The effective hole mass and effective electron mass of crystals that contain phosphorus

This table collects the effective hole mass and effective electron mass of 11 crystals that contain phosphorus. Each value was calculated in VASP with PBEsol.

| crystal | structure | hole mass (mₑ) | electron mass (mₑ) |
|---|---|---|---|
| Al4InAs3P2 | R3m | 0.3 | 0.33 |
| GaIn2P3 | Imm2 | 0.1 | 0.07 |
| AlIn4SbAsP3 | P1 | 0.1 | 0.05 |
| AlGaAsP | Pc | 0.2 | 0.11 |
| Na2CuP | Cmcm | 0.6 | 0.24 |
| AlGa4As4P | Cm | 0.1 | 0.06 |
| Ba4Cu2P3Cl3 | C2/m | 0.8 | 0.42 |
| Al2Ga2SbAs2P | Cm | 0.2 | 0.09 |
| Al2In3As4P | Cm | 0.1 | 0.05 |
| Al4GaInP6 | P3m1 | 0.4 | 0.34 |
| MgSnSbP | I2_12_12_1 | 0.1 | 0.07 |

Crystals with a larger effective hole mass tend to have a larger effective electron mass as well. One counterexample is Na2CuP, whose effective hole mass of 0.6 mₑ is larger than that of Al4InAs3P2 (0.3 mₑ). Its effective electron mass of 0.24 mₑ is nevertheless smaller than the 0.33 mₑ found for Al4InAs3P2. The 3 crystals that contain antimony have a mean effective electron mass of 0.07 mₑ, while the others average 0.20 mₑ.